# Sheets that contain gallium: interlayer binding energy, mean nearest-neighbour distance and layer spacing

The table below has 8 sheets that contain gallium in it. The columns are interlayer binding energy, mean nearest-neighbour distance and layer spacing. None of it is measured. It all comes from MACE-MPA-0+D3(BJ) runs in MACE.

```json
[
  {"crystal": "GaInSeS", "form": "turned 180°, Se over a hollow", "binding energy of the two layers (J/m²)": 0.3288, "mean nearest-neighbour distance (Å)": 2.524, "layer spacing (Å)": 7.947},
  {"crystal": "GaInS2", "form": "parallel, S over S", "binding energy of the two layers (J/m²)": 0.2069, "mean nearest-neighbour distance (Å)": 2.451, "layer spacing (Å)": 8.485},
  {"crystal": "GaInSe2", "form": "parallel, Se over Ga", "binding energy of the two layers (J/m²)": 0.2834, "mean nearest-neighbour distance (Å)": 2.580, "layer spacing (Å)": 8.338},
  {"crystal": "GaTe", "form": "parallel, Te over a hollow", "binding energy of the two layers (J/m²)": 0.2948, "mean nearest-neighbour distance (Å)": 2.557, "layer spacing (Å)": 8.061},
  {"crystal": "Ga2TeSe", "form": "parallel, Te over Ga", "binding energy of the two layers (J/m²)": 0.3427, "mean nearest-neighbour distance (Å)": 2.508, "layer spacing (Å)": 8.091},
  {"crystal": "GaSe", "form": "parallel, Se over Se", "binding energy of the two layers (J/m²)": 0.1675, "mean nearest-neighbour distance (Å)": 2.461, "layer spacing (Å)": 9.003},
  {"crystal": "GaInTeSe", "form": "turned 180°, Te over Se", "binding energy of the two layers (J/m²)": 0.1874, "mean nearest-neighbour distance (Å)": 2.640, "layer spacing (Å)": 9.251},
  {"crystal": "Ga2SeS", "form": "parallel, S over Se", "binding energy of the two layers (J/m²)": 0.1876, "mean nearest-neighbour distance (Å)": 2.410, "layer spacing (Å)": 8.393}
]
```

Put the interlayer binding energy next to the layer spacing. Mostly, when one goes up, the other goes down. The trend isn't perfect. Compare GaInS2 with Ga2SeS. Interlayer binding energy: 0.2069 J/m² and 0.1876 J/m². Layer spacing: 8.485 Å and 8.393 Å. So GaInS2 has the higher interlayer binding energy, but its layer spacing is larger. Which crystal has the highest interlayer binding energy? That's Ga2TeSe, at 0.3427 J/m². The lowest belongs to GaSe, at 0.1675 J/m².